**Transverse speed of sound and formation energy of crystals that contain tungsten**

Here are 8 crystals that contain tungsten, each with its transverse speed of sound and formation energy. The numbers come from calculations with vdW-DF-C09, run in SIESTA.

\begin{tabular}{lrrr}
\hline
crystal & structure & transverse speed of sound (km/s) & formation energy (eV/atom) \\
\hline
WO3 & Cmcm & 3.15 & -2.317 \\
WO3 & P4/nmm & 3.81 & -2.315 \\
WO3 & ReO3 type & 4.32 & -2.296 \\
WO3 & P6/mmm & 4.26 & -2.286 \\
W2S5O & I4/mmm & 2.97 & -0.485 \\
RhW & WC type & 2.67 & -0.076 \\
WMo & CsCl type & 3.13 & -0.015 \\
RuW & WC type & 2.85 & 0.094 \\
\hline
\end{tabular}

The transverse speed of sound spans a range from 2.67 km/s for RhW to 4.32 km/s for WO3 (ReO3 type). As a rule, the formation energy is lower where the transverse speed of sound is higher.

WO3 (ReO3 type) and WO3 (Cmcm) go against this tendency. WO3 (ReO3 type) has the higher transverse speed of sound, 4.32 km/s against 3.15 km/s. Yet its formation energy is higher, −2.296 eV/atom against −2.317 eV/atom. Split the table in two. The 5 crystals that contain oxygen average 3.70 km/s in transverse speed of sound, and the remaining ones average 2.88 km/s. The transverse speed of sound barely separates WO3 (Cmcm) (3.15 km/s) from WMo (3.13 km/s). The formation energy does, at −2.317 eV/atom and −0.015 eV/atom.